Calculated elastic constant C13 and maximum zone-centre phonon frequency without LO shift of crystals of space group P-42m

This page gathers elastic constant C13 and maximum zone-centre phonon frequency without LO shift for 10 crystals of space group P-42m. None of these numbers are measured. They come from MACE-MPA-0 calculations run in MACE.

```
crystal    C13 (GPa)  max. phonon at Γ, no LO shift (cm⁻¹)
CaCdHg6S8       41.9                                 275.6
AlGaB2As4       63.5                                 401.0
Au8SO3          71.5                                 443.6
Si14GeC         57.5                                 452.0
Si6SnC          58.8                                 463.6
CaBe6CdS8       55.0                                 557.3
Hf2TiNbO8      134.1                                 675.5
ZrHf2MoO8       77.2                                 683.7
ScAl2GaN4      140.6                                 692.0
ScIn6BN8       100.3                                 696.1
```

If you compare pairs of crystals, the one with the higher elastic constant C13 mostly also has the higher maximum zone-centre phonon frequency without LO shift. Compare AlGaB2As4 with CaBe6CdS8: AlGaB2As4 has a higher elastic constant C13 (63.5 GPa versus 55.0 GPa), and still its maximum zone-centre phonon frequency without LO shift of 401.0 cm⁻¹ is lower than the 557.3 cm⁻¹ of CaBe6CdS8. Averaged over the 3 crystals that contain sulfur, the elastic constant C13 is 56.1 GPa, compared with 90.3 GPa for the rest. ScAl2GaN4 comes out on top in elastic constant C13, at 140.6 GPa, while CaCdHg6S8 sits at the bottom with 41.9 GPa. These results say nothing about whether each crystal can be made. A few of them exist only on paper.